# Calculated elastic constant C44 and minimum optical phonon frequency of crystals that contain oxygen

The table collects the calculated elastic constant C44 and minimum optical phonon frequency of 14 crystals that contain oxygen, obtained with PET-OMAD-S as implemented in UPET.

\begin{tabular}{lrrr}
\hline
crystal & structure & C44 (GPa) & min. optical phonon at Γ (cm⁻¹) \\
\hline
Cs3TaO8 & I-42m & 8.0 & 29.76 \\
CdSnO3 & R-3 & 27.7 & 100.76 \\
Ca4Sb2O & I4/mmm & 27.9 & 75.68 \\
Nb2PbO6 & P-31m & 34.9 & -74.48 \\
TiZnO3 & R-3 & 35.3 & 131.80 \\
TiO2 & I4\_1/amd & 38.4 & 124.61 \\
LuAsO4 & I4\_1/amd & 46.0 & 96.06 \\
MgO & wurtzite & 58.5 & 185.48 \\
WMoO6 & Fm-3m & 64.2 & -239.70 \\
Sr2CaO3 & P-3m1 & 64.5 & 95.32 \\
Li2HfMoO6 & R3 & 69.5 & 142.56 \\
ZrGeO4 & I4\_1/a & 73.6 & 158.38 \\
Ba2HfTiO6 & Fm-3m & 103.2 & 116.84 \\
Rb2NbVO6 & Fm-3m & 115.9 & -335.56 \\
\hline
\end{tabular}

No clear relation between elastic constant C44 and minimum optical phonon frequency is apparent in this table. Imaginary frequencies are given as negative values in the table. Their presence shows that the structure is unstable in this form. The synthesizability of these crystals is not addressed by calculations of this kind, and some are known only on paper.